# Point defects in crystals that contain silicon and their maximum shift of a host atom and defect formation energy

The maximum shift of a host atom and defect formation energy of 10 point defects in crystals that contain silicon follow. They were calculated with VASP 6.6.1, using PBEsol.

```
crystal      crystal structure                                                                   defect  max. shift of a host atom (Å)  defect formation energy (eV)
Ru4Si3Ge                    R3                                             Si vacancy, cell of 31 atoms                          0.117                          3.24
Ga2Si2O7                  C2/m                                      Si-on-Ga antisite, cell of 33 atoms                          0.686                          0.14
W3MoSi8                   Cmmm                                W vacancy (site 1 of 2), cell of 23 atoms                          0.062                          3.71
Si4Ge2SnC3                P3m1                         C-on-Ge antisite (site 1 of 2), cell of 30 atoms                          0.382                         -0.88
HfSi2N4                    R3m                        Si-on-Hf antisite (4-fold site), cell of 28 atoms                          0.236                          0.97
Pt2MoSi3                Pmc2_1                                      Pt-on-Mo antisite, cell of 24 atoms                          0.195                          1.11
SnGeSiC                 P6_3mc                                      Si-on-Sn antisite, cell of 32 atoms                          0.212                         -0.08
ZrHfTi2Si8                C222  Zr-on-Si antisite (next to 2 Hf, 5 Si, 2 Ti and 1 Zr), cell of 36 atoms                          0.195                          1.47
Ge2SiN4                 P2_1/m                               Ge vacancy (site 1 of 2), cell of 27 atoms                          0.191                          9.44
Ni3PdRu4Si4                 Pm        Pd-on-Si antisite (next to 2 Ni, 2 Pd and 5 Ru), cell of 24 atoms                          0.222                          2.87
```

In most cases a higher defect formation energy goes with a smaller maximum shift of a host atom. This is a tendency, not a law. Not every pair fits. For the Si-on-Hf antisite in HfSi2N4 the defect formation energy is 0.97 eV and the maximum shift of a host atom is 0.236 Å. For the Si-on-Sn antisite in SnGeSiC they are -0.08 eV and 0.212 Å. The maximum shift of a host atom of the Si-on-Hf antisite in HfSi2N4 is larger, although its defect formation energy is higher. The defect formation energy ranges from -0.88 eV for the C-on-Ge antisite in Si4Ge2SnC3 to 9.44 eV for the Ge vacancy in Ge2SiN4. All defects carry no charge. Energies are given for exchange of atoms with the pure elements.